### Table of band gap and lattice parameter a for crystals of space group F-43m that contain fluorine

Below are calculated band gap and lattice parameter a for 8 crystals of space group F-43m that contain fluorine. The values come from PBEsol calculations run in GPAW 26.7.0.

| crystal | band gap (eV) | a (Å) |
|---|---|---|
| CsKPtF6 | 2.77 | 8.72 |
| CsKPdF6 | 2.28 | 8.69 |
| RbKNiF6 | 1.73 | 8.25 |
| CsKNiF6 | 1.70 | 8.55 |
| InBTeF4 | 0.00 | 7.48 |
| Li4MnF7 | 0.00 | 8.38 |
| InBSF4 | 0.00 | 7.03 |
| RbKRhF6 | 0.00 | 8.40 |

Across the table, band gap and lattice parameter a largely rise together. Compare RbKNiF6 and RbKRhF6: band gap 1.73 eV and 0.00 eV, lattice parameter an 8.25 Å and 8.40 Å. Despite the larger band gap, RbKNiF6 has the smaller lattice parameter a. In the series CsKNiF6 1.70 eV, CsKPdF6 2.28 eV, CsKPtF6 2.77 eV, one element moves down its group, and the band gap rises at each step. The mean band gap is 2.25 eV for the 3 crystals that contain caesium and 0.35 eV for all others.